Calculated densities of states near the Fermi level of crystals of space group Fm-3m

For 13 crystals of space group Fm-3m, the densities of states near the Fermi level were calculated with SIESTA 5.4.2 at the LDA level and are given in the table. All structures used here had previously been relaxed with r2SCAN. The mean atomic mass is not a result of the calculations. It follows directly from the chemical formula.

```
crystal    DOS within 0.2 eV of the Fermi level (states/eV per atom)  mean atomic mass (u)
Pt7Sb                                                           1.13                   186
Ir7Sb                                                           0.79                   183
AlIr7                                                           0.78                   172
Pd7Sb                                                           1.24                   108
AlRh7                                                           0.99                    93
AlRu7                                                           1.16                    92
Cu7W                                                            1.03                    79
Ni3Sn                                                           0.70                    74
Sr2CrPbO6                                                       0.53                    53
K2TaCl6                                                         0.93                    52
Sr2HfCrO6                                                       0.39                    50
Sr2CrSnO6                                                       0.43                    44
Sr2CrGeO6                                                       0.37                    40
```

The mean atomic mass and the density of states near the Fermi level tend to increase together: crystals with a higher mean atomic mass mostly have a higher density of states near the Fermi level. This does not hold for Ir7Sb and AlRu7: Ir7Sb has the higher mean atomic mass of the two, 183 u compared with 92 u, while its density of states near the Fermi level of 0.79 states/eV per atom is lower than the 1.16 states/eV per atom of AlRu7. AlIr7 and Cu7W form another exception. Although AlIr7 has a higher mean atomic mass than Cu7W (172 u and 79 u), the density of states near the Fermi level of AlIr7 (0.78 states/eV per atom) is lower than that of Cu7W (1.03 states/eV per atom). In the series Sr2CrGeO6 0.37 states/eV per atom, Sr2CrSnO6 0.43 states/eV per atom, Sr2CrPbO6 0.53 states/eV per atom, one element is replaced by the next one down its group, and the density of states near the Fermi level increases at every step. For the 4 crystals that contain strontium, the mean density of states near the Fermi level is 0.43 states/eV per atom. The rest have a mean of 0.97 states/eV per atom. Although Sr2CrPbO6 and K2TaCl6 are close in mean atomic mass, at 53 u and 52 u, their density of states near the Fermi level values of 0.53 states/eV per atom and 0.93 states/eV per atom are clearly different.